**Computed density of states near the Fermi level, outward shift of the neighbours and maximum shift of a host atom for a set of gold vacancies**

For 17 gold vacancies, the density of states near the Fermi level, outward shift of the neighbours and maximum shift of a host atom were calculated with PBEsol using Quantum ESPRESSO 7.5, and the results are collected in the following table.

<table>
<tr><th>crystal</th><th>crystal structure</th><th>defect</th><th>DOS within 0.4 eV of the Fermi level (states/eV per atom)</th><th>mean outward shift of neighbours (Å)</th><th>max. shift of a host atom (Å)</th></tr>
<tr><td>Mg6AgAu</td><td>P4/mmm</td><td>Au vacancy, cell of 31 atoms</td><td>0.33</td><td>0.07</td><td>0.149</td></tr>
<tr><td>Ti3Au</td><td>Pm-3n</td><td>Au vacancy, cell of 31 atoms</td><td>1.18</td><td>0.02</td><td>0.024</td></tr>
<tr><td>AuPd3Sn2</td><td>P-3m1</td><td>Au vacancy, cell of 35 atoms</td><td>0.37</td><td>-0.03</td><td>0.270</td></tr>
<tr><td>Li3Au</td><td>Fm-3m</td><td>Au vacancy, cell of 31 atoms</td><td>0.35</td><td>-0.03</td><td>0.190</td></tr>
<tr><td>HfAu2</td><td>I4/mmm</td><td>Au vacancy, cell of 26 atoms</td><td>0.47</td><td>-0.04</td><td>0.114</td></tr>
<tr><td>Au3Pd</td><td>I4/mmm</td><td>Au vacancy (site 1 of 2), cell of 31 atoms</td><td>0.35</td><td>-0.04</td><td>0.064</td></tr>
<tr><td>Ag3Au</td><td>P-6m2</td><td>Au vacancy, cell of 35 atoms</td><td>0.31</td><td>-0.05</td><td>0.056</td></tr>
<tr><td>Ni2AuSn</td><td>Heusler</td><td>Au vacancy, cell of 31 atoms</td><td>0.56</td><td>-0.05</td><td>0.050</td></tr>
<tr><td>Au</td><td>fcc</td><td>Au vacancy, cell of 26 atoms</td><td>0.25</td><td>-0.05</td><td>0.050</td></tr>
<tr><td>Cu3Au</td><td>P-6m2</td><td>Au vacancy, cell of 35 atoms</td><td>0.31</td><td>-0.05</td><td>0.074</td></tr>
<tr><td>GaAu5</td><td>R32</td><td>Au vacancy (next to 10 Au and 2 Ga), cell of 23 atoms</td><td>0.35</td><td>-0.07</td><td>0.166</td></tr>
<tr><td>MnAu</td><td>CsCl type</td><td>Au vacancy, cell of 31 atoms</td><td>0.60</td><td>-0.08</td><td>0.077</td></tr>
<tr><td>Co3Au</td><td>Cu3Au type</td><td>Au vacancy, cell of 31 atoms</td><td>1.16</td><td>-0.10</td><td>0.099</td></tr>
<tr><td>Al2Au</td><td>antifluorite</td><td>Au vacancy, cell of 23 atoms</td><td>0.31</td><td>-0.11</td><td>0.112</td></tr>
<tr><td>In4AuPt</td><td>R-3m</td><td>Au vacancy, cell of 23 atoms</td><td>0.41</td><td>-0.11</td><td>0.158</td></tr>
<tr><td>Li2AuGe</td><td>F-43m</td><td>Au vacancy, cell of 31 atoms</td><td>0.27</td><td>-0.12</td><td>0.232</td></tr>
<tr><td>LaAl3Au</td><td>I4mm</td><td>Au vacancy, cell of 24 atoms</td><td>0.35</td><td>-0.22</td><td>0.269</td></tr>
</table>

Among all entries, the highest density of states near the Fermi level is found for the Au vacancy in Ti3Au and the lowest density of states near the Fermi level for the Au vacancy in Au, with values of 1.18 states/eV per atom and 0.25 states/eV per atom respectively. Here the density of states near the Fermi level varies without any evident dependence on the outward shift of the neighbours.